### Minimum optical phonon frequency, density and mean nearest-neighbour distance across crystals of three elements

This table holds calculated values of minimum optical phonon frequency, density and mean nearest-neighbour distance for 8 crystals of three elements. The calculations used rigid-ion Morse and were run in LAMMPS 22 Jul 2025. The mean atomic mass column is computed from the chemical formula alone.

| crystal | structure | min. optical phonon at Γ (cm⁻¹) | mean atomic mass (u) | density (g/cm³) | mean nearest-neighbour distance (Å) |
|---|---|---|---|---|---|
| ZnGe2O5 | Cmcm | 94.79 | 36.33 | 5.674 | 1.823 |
| MgZnO2 | P-3m1 | 91.05 | 30.42 | 5.439 | 2.100 |
| SiGeO4 | Pmn2_1 | 154.08 | 27.45 | 5.141 | 1.834 |
| Si3SnO8 | Pmmm | -115.05 | 27.58 | 4.968 | 1.825 |
| SrCaO2 | Pnma | 36.47 | 39.92 | 4.162 | 2.383 |
| Al2GeO5 | Pnma | 90.64 | 25.82 | 4.033 | 1.731 |
| Ca3ZnO4 | P-6m2 | -101.74 | 31.20 | 3.326 | 2.217 |
| MgSiO3 | Cm | -155.47 | 20.08 | 3.301 | 1.748 |

- No crystal in the table exceeds the minimum optical phonon frequency of SiGeO4, and none falls below that of MgSiO3.
- In most pairs of crystals, the one with the higher density also has the higher minimum optical phonon frequency.
- Si3SnO8 and Al2GeO5 go against this tendency. Si3SnO8 has the higher density (4.968 g/cm³ against 4.033 g/cm³), yet its minimum optical phonon frequency, -115.05 cm⁻¹, is lower than that of Al2GeO5, 90.64 cm⁻¹.

A negative value in the phonon table marks an imaginary frequency. The structure with that frequency is not stable in this form.